# Table of mean nearest-neighbour distance, density of states near the Fermi level and density for crystals that contain lanthanum

The table lists the mean nearest-neighbour distance, density of states near the Fermi level and density of 6 crystals that contain lanthanum, calculated with PBE in VASP. The mean atomic mass column follows directly from each formula.

```
crystal   structure  mean nearest-neighbour distance (Å)  mean atomic mass (u)  DOS within 0.2 eV of the Fermi level (states/eV per atom)  density (g/cm³)
LaSn2Pb      P4/mmm                               3.4436                145.88                                                        0.7             8.38
NaLaBi       I4/mmm                               3.2877                123.63                                                        0.7             5.64
LaInAg2     Heusler                               3.1393                117.37                                                        0.4             8.18
LaIr2Si2     I4/mmm                               2.5869                115.90                                                        0.4            10.83
LaNi2As2     P4/nmm                               2.5726                 81.23                                                        0.4             7.79
LaEuAl8        Cmmm                               2.7501                 50.67                                                        0.5             3.96
```

Crystals with a higher mean atomic mass mostly have a larger mean nearest-neighbour distance as well. The tendency fails for LaIr2Si2 and LaEuAl8. Although LaIr2Si2 has the higher mean atomic mass (115.90 u against 50.67 u), its mean nearest-neighbour distance is smaller (2.5869 Å against 2.7501 Å). Of all entries, LaSn2Pb has the largest mean nearest-neighbour distance, at 3.4436 Å, and LaNi2As2 the smallest, at 2.5726 Å.